# Substitution energy, maximum atomic spin moment and gap between filled and empty levels of copper-doped crystals that contain oxygen

Listed here are 10 copper-doped crystals that contain oxygen with their substitution energy, maximum atomic spin moment and gap between filled and empty levels. The values come from calculations with PBEsol, run in GPAW.

<table>
<tr><th>crystal</th><th>crystal structure</th><th>defect</th><th>substitution energy (eV)</th><th>max. spin moment of an atom (μB)</th><th>gap between filled and empty levels (eV)</th></tr>
<tr><td>Zr2HfSnS2O6</td><td>Fmm2</td><td>Cu-doped, cell of 24 atoms</td><td>8.7</td><td>0.528</td><td>0.236</td></tr>
<tr><td>ZnGeO3</td><td>R-3</td><td>Cu-doped, cell of 40 atoms</td><td>2.5</td><td>0.629</td><td>0.000</td></tr>
<tr><td>HfO2</td><td>P2_1/c</td><td>Cu-doped, cell of 24 atoms</td><td>11.9</td><td>0.392</td><td>0.093</td></tr>
<tr><td>ZrO2</td><td>P4_2/nmc</td><td>Cu-doped, cell of 24 atoms</td><td>11.6</td><td>0.330</td><td>0.461</td></tr>
<tr><td>Mn3Zn2O8</td><td>P6_3mc</td><td>Cu-doped, cell of 26 atoms</td><td>2.1</td><td>2.696</td><td>0.000</td></tr>
<tr><td>ZrTiPb2O6</td><td>P4mm</td><td>Cu-doped, cell of 30 atoms</td><td>2.3</td><td>0.522</td><td>0.414</td></tr>
<tr><td>Zn2Co3O8</td><td>P6_3mc</td><td>Cu-doped, cell of 26 atoms</td><td>2.1</td><td>0.660</td><td>0.000</td></tr>
<tr><td>Mg3Zn5O8</td><td>Pm</td><td>Cu-doped, cell of 32 atoms</td><td>5.1</td><td>0.578</td><td>0.000</td></tr>
<tr><td>Sn3PbO4</td><td>–</td><td>Cu-doped, sheet, cell of 32 atoms</td><td>1.5</td><td>0.552</td><td>0.757</td></tr>
<tr><td>MgZnSn2O6</td><td>R3</td><td>Cu-doped, cell of 40 atoms</td><td>2.5</td><td>0.628</td><td>0.000</td></tr>
</table>

The 5 crystals that contain zinc have a mean gap between filled and empty levels of 0.000 eV. The others average 0.392 eV. A larger maximum atomic spin moment goes, on the whole, with a smaller gap between filled and empty levels. Compared with Cu-doped HfO2, Cu-doped Sn3PbO4 has a larger maximum atomic spin moment, 0.552 μB against 0.392 μB. Even so, its gap between filled and empty levels of 0.757 eV is larger than that of Cu-doped HfO2, 0.093 eV.